### Calculated density and mean nearest-neighbour distance of crystals of space group P-3m1

The following table holds calculated density and mean nearest-neighbour distance for 9 crystals of space group P-3m1. The calculations used r2SCAN and were run in VASP 6.6.1. Mean atomic masses are given by the formula of each crystal and are not calculated results.

```
crystal      mean atomic mass (u)  density (g/cm³)  mean nearest-neighbour distance (Å)
La3Cd2Hg                      140             7.75                                3.358
Ta4V6GaSi                      94            10.57                                2.583
Ta3Nb3As4C2                    95            10.19                                2.455
Ti2Nb4C3                       56             6.66                                2.175
CdCu2SnO4                      53             6.03                                1.907
PdRu                          104            12.06                                2.642
Rb2ZnPtCl6                     64             4.14                                2.686
Hf2Ti4CN                       72             7.92                                2.348
Cs2ZrF6                        52             4.45                                2.259
```

The largest mean nearest-neighbour distance in the table belongs to La3Cd2Hg, the smallest mean nearest-neighbour distance to CdCu2SnO4. As a tendency, the mean atomic mass is higher in those crystals whose mean nearest-neighbour distance is larger. Rb2ZnPtCl6 and Ta3Nb3As4C2 depart from this pattern. The mean nearest-neighbour distance is larger for Rb2ZnPtCl6 (2.686 Å) than for Ta3Nb3As4C2 (2.455 Å), yet the mean atomic mass of Rb2ZnPtCl6, at 64 u, is lower than the 95 u found for Ta3Nb3As4C2. PdRu and Rb2ZnPtCl6 have nearly the same mean nearest-neighbour distance, 2.642 Å and 2.686 Å, but clearly different mean atomic mass: 104 u against 64 u.